For 13 crystals that contain indium we computed the band gaps with WC in FLEUR MaX-R8.1, and the results are collected in the table. We did not relax the structures with the same method. They had been relaxed with PBEsol before these calculations. We list the mean atomic mass as well, but it is fixed by the formula and not computed in these runs.

```
crystal	structure	band gap (eV)	mean atomic mass (u)
In2SbP	P-4m2	0.00	95.59
InAuO2	R-3m	0.00	85.95
YInAg2	Heusler	0.00	104.87
Zr2AlInN4	Cmmm	0.00	47.53
In3SbN2	I-4m2	0.00	82.37
InCd2CuS4	I-42m	0.24	66.43
LiInSe2	I4_1/amd	0.32	69.93
AlIn2N3	Imm2	0.53	49.77
Y2ScInN4	C2/m	0.86	49.20
YSc2InN4	C2/m	0.88	43.71
Al2GaInO6	P-3m1	2.62	33.45
Al2GaInO6	R3	3.22	33.45
Al5InN6	C2/m	3.32	27.81
```

If we split the table into the 5 crystals that contain aluminium and the rest, the mean band gap comes out at 1.94 eV and 0.29 eV respectively. If you compare two crystals from the table, the one with the larger band gap usually has the lower mean atomic mass. An example that breaks the trend is LiInSe2, which has a larger band gap than Zr2AlInN4 (0.32 eV and 0.00 eV) but a mean atomic mass that is higher (69.93 u and 47.53 u).